**The calculated volume per atom, effective electron mass, density and effective hole mass of a set of crystals that contain bismuth**

The table brings together 10 crystals that contain bismuth and their volume per atom, effective electron mass, density and effective hole mass, every figure the result of a calculation with PBEsol, run in VASP 6.6.1.

| crystal | structure | volume per atom (Å³) | electron mass (mₑ) | density (g/cm³) | hole mass (mₑ) |
|---|---|---|---|---|---|
| Cs3Bi2Br9 | P-3m1 | 38.0 | 0.36 | 4.8 | 1.2 |
| K2TlBiCl6 | Fm-3m | 35.6 | 0.27 | 3.3 | 0.2 |
| NaBiTeSe | P3m1 | 34.6 | 0.30 | 5.3 | 0.1 |
| Zr2Co2BiSb | P-4m2 | 18.7 | 1.62 | 9.3 | 1.3 |
| TaPb2BiO6 | Fm-3m | 15.4 | 0.32 | 9.7 | 0.3 |
| KSn2BiO6 | Amm2 | 13.7 | 0.32 | 7.1 | 1.5 |
| NaLiHf4Bi2O12 | Pm | 12.7 | 0.87 | 8.8 | 0.9 |
| AlBiO3 | P-3m1 | 12.4 | 0.37 | 7.6 | 1.4 |
| Sc2AlBiO6 | Cm | 11.6 | 1.06 | 6.0 | 1.2 |
| Al2GaBiO6 | Pm | 11.3 | 3.22 | 6.3 | 2.5 |

Where the effective electron mass is larger, the volume per atom is usually smaller. The comparison of Zr2Co2BiSb with AlBiO3 goes against the trend. With 1.62 mₑ to 0.37 mₑ, Zr2Co2BiSb has the larger effective electron mass, but with 18.7 Å³ to 12.4 Å³, its volume per atom is the larger of the two. Another pair that goes against the trend is Cs3Bi2Br9 and NaBiTeSe. Although Cs3Bi2Br9 has a larger effective electron mass (0.36 mₑ, against 0.30 mₑ for NaBiTeSe), its volume per atom is larger: 38.0 Å³ as opposed to 34.6 Å³. A mean volume per atom of 12.8 Å³ for the 6 crystals that contain oxygen compares with 31.7 Å³ for all the others.